The table below lists the volume per atom and density of states near the Fermi level of 9 crystals that contain zinc, calculated with PBE+D3 in CP2K 2026.2. Unlike the other columns, the mean atomic mass is derived from the formula alone and was not calculated.

| crystal | structure | volume per atom (Å³) | mean atomic mass (u) | DOS within 0.2 eV of the Fermi level (states/eV per atom) |
|---|---|---|---|---|
| Ca2ZnBi2 | Ibam | 30.1 | 112.7 | 0.112 |
| La6ZnSnC2 | P4/mmm | 27.9 | 104.2 | 0.879 |
| Li3Zn | Fm-3m | 15.9 | 21.5 | 0.435 |
| Zn2Au | antifluorite | 18.1 | 109.2 | 0.360 |
| La6ZnGeC2 | P4/mmm | 27.3 | 99.5 | 0.912 |
| ZnAl | R-3m | 15.2 | 46.2 | 0.300 |
| ZnCu | CsCl type | 12.4 | 64.5 | 0.244 |
| LiZn | R-3m | 13.9 | 36.2 | 0.318 |
| La6ZnSiC2 | P4/mmm | 27.2 | 95.1 | 0.941 |

In general, the volume per atom is larger where the mean atomic mass is higher, with some exceptions. The tendency does not hold for ZnCu and Li3Zn: with 64.5 u the mean atomic mass of ZnCu is higher than the 21.5 u of Li3Zn, while the volume per atom of ZnCu, 12.4 Å³, is smaller than that of Li3Zn, 15.9 Å³. Averaged over the 3 crystals that contain lanthanum, the volume per atom is 27.5 Å³. For the others, the average is 17.6 Å³. Of the crystals in the table, Ca2ZnBi2 has the largest volume per atom at 30.1 Å³, and ZnCu the smallest at 12.4 Å³. Descending one group of the periodic table gives the series La6ZnSiC2 27.2 Å³, La6ZnGeC2 27.3 Å³, La6ZnSnC2 27.9 Å³. The volume per atom increases steadily along it.